Computed volume per atom, bulk modulus and elastic constant C44 for a set of crystals of three elements

Here you find 9 crystals of three elements with their volume per atom, bulk modulus and elastic constant C44, each calculated with SevenNet-l3i5 in SevenNet.

```
crystal          structure  volume per atom (Å³)  bulk modulus (GPa)  C44 (GPa)
TaVCo6               P-6m2                11.498              246.35      59.30
PdPt2Si3              P4mm                14.789              183.28      40.04
NbFeSb        half-Heusler                17.723              173.06      54.05
SrNbO3    cubic perovskite                13.691              169.39      46.71
Al3NiRh               P3m1                14.791              151.09      48.36
CuBi2O6           P4_2/mnm                13.477              120.68      16.64
LaFeS3    cubic perovskite                18.550              105.60      18.95
Y6Al2N               Fm-3m                24.267               79.44      26.79
Cd2TeS              P4/mmm                24.991               61.61      24.79
```

You can see a tendency for the bulk modulus to be higher where the elastic constant C44 is higher. The tendency breaks for Al3NiRh and PdPt2Si3. With 48.36 GPa against 40.04 GPa, the elastic constant C44 of Al3NiRh is higher, yet its bulk modulus (151.09 GPa) is lower than that of PdPt2Si3 (183.28 GPa). The elastic constant C44 is highest for TaVCo6, at 59.30 GPa, and lowest for CuBi2O6, at 16.64 GPa.